Calculated maximum atomic spin moment, formation energy and band gap on the k-point mesh for 12 crystals that contain fluorine. Method PBE+U, program VASP. A gap below 0.1 eV counts as zero.

```
crystal	structure	max. spin moment of an atom (μB)	formation energy (eV/atom)	gap on the k-point mesh (eV)
Li5VO4F	Cm	0.97	-2.48	1.95
RbK2Ni2F7	I4/mmm	1.83	-2.71	5.68
YTlNi2F8	I422	1.84	-2.86	3.60
Rb2LiV3F12	R-3m	1.90	-3.23	2.13
Rb4VCu3F12	I4/mmm	1.91	-2.58	0.00
K2TiCo3F12	R-3m	2.79	-2.91	1.63
Li2CrF5	C2/c	2.91	-3.15	3.46
K2VCrF8	P2/c	2.91	-3.16	2.28
CrCoAgF6	P-31c	2.95	-2.35	2.27
Ba3MnO4F	C2/c	3.73	-2.91	1.46
Cs2Fe3SnF12	R-3m	3.79	-2.81	1.78
Nb4Fe3O12F2	R-3m	3.79	-2.55	1.95
```

Band gap on the k-point mesh versus formation energy: no discernible pattern. Of all entries, CrCoAgF6 has the highest formation energy and Rb2LiV3F12 the lowest (-2.35 eV/atom and -3.23 eV/atom).